For 15 point defects in crystals that contain gallium, the distance to the site's neighbours and change in volume per atom were calculated with PET-OMAD-S using UPET 0.3.1, and the results are given below.

```
crystal      crystal structure                                                               defect  mean distance to neighbours (Å)  change in volume (%)
GaAlN2                      Cm                                                             11.1% Sn                            2.053                  2.19
Al2GaN3                     Cm                                           Sn-doped, cell of 36 atoms                            2.052                  2.19
AlGaAu                   I-4m2  In-doped, +4.5% biaxial strain in the (001) plane, cell of 24 atoms                            2.936                  1.43
AlGa4InSb6                P3m1                                           Cd-doped, cell of 36 atoms                            2.766                  0.87
GaIn3N4                  P-42m                   8.33% Pb, +0.75% biaxial strain in the (001) plane                            2.199                  0.78
GaCuTe2                  I-42d                                                               10% Ge                            2.713                  0.50
Al2Ga3SbAs4                R3m                                           Ge-doped, cell of 30 atoms                            2.489                  0.35
Ti2AlGa                   Pmmm                      6.25% Ta, +1% biaxial strain in the (001) plane                            2.827                  0.22
Ga6Sb2As3P                  Cm                                                              16.7% S                            2.671                 −0.16
AlGaAsN                   P3m1                                                               25% Zn                            2.183                 −0.16
Ga7SbAs3P3                Imm2                                            S-doped, cell of 28 atoms                            2.455                 −0.36
Ga2InBP4                  Pmm2                                                             12.5% Zn                            2.299                 −0.37
Ba7Ga4As9                 Pmmn                                           La-doped, cell of 40 atoms                            3.198                 −0.76
AlGa5Sb6                  P3m1                                           Si-doped, cell of 36 atoms                            2.425                 −1.47
Sr2GaSbO6               P4/mbm                                           Si-doped, cell of 40 atoms                            1.850                 −1.63
```

Sorting by change in volume per atom gives no clear order in distance to the site's neighbours. For the 4 crystals that contain nitrogen, the mean change in volume per atom comes to 1.25 %. The remaining crystals average −0.13 %.